We calculated the formation energy, density and lattice parameter a of 7 crystals of space group P3m1 that contain selenium at the rSCAN level with GPAW 26.7.0. The values are listed in the table below.

```
crystal   formation energy (eV/atom)  density (g/cm³)  a (Å)
CdPbSe2                       -0.569             5.89  4.350
Cd3Te2Se                      -0.604             5.65  4.532
Ni2SeS                        -0.306             5.58  3.640
Zn3Te2Se                      -0.635             5.55  4.216
MgZn2Se3                      -1.042             4.56  4.061
MgZnSe2                       -1.144             4.21  4.094
Mn2SeS                        -0.933             3.80  4.097
```

There is a broad tendency for the density to increase with the formation energy: entries with a higher formation energy mostly show a higher density. Ni2SeS and CdPbSe2 depart from this trend: Ni2SeS has the higher formation energy (-0.306 eV/atom against -0.569 eV/atom), yet its density is lower (5.58 g/cm³ against 5.89 g/cm³).